Worked example: bulk modulus and volume per atom of crystals of space group P6_3/mmc

The table holds calculated bulk modulus and volume per atom for 9 crystals of space group P6_3/mmc. The method was LDA, and the program was the unnamed code.

| crystal | bulk modulus (GPa) | volume per atom (Å³) |
|---|---|---|
| Rh | 317 | 13.2 |
| Co | 274 | 9.6 |
| AlN | 223 | 9.5 |
| Cu | 189 | 10.9 |
| MgO | 142 | 10.7 |
| Ti3Al | 129 | 15.6 |
| Si | 97 | 19.7 |
| SrO | 83 | 19.2 |
| Ge | 72 | 22.2 |

The bulk modulus and the volume per atom mostly move in opposite ways. A crystal with a higher bulk modulus usually has a smaller volume per atom. The trend fails for Rh and AlN. Their bulk modulus values are 317 GPa and 223 GPa. Their volume per atom values are 13.2 Å³ and 9.5 Å³. The volume per atom of Rh is larger, although its bulk modulus is higher. The volume per atom ranges from 9.5 Å³ for AlN to 22.2 Å³ for Ge.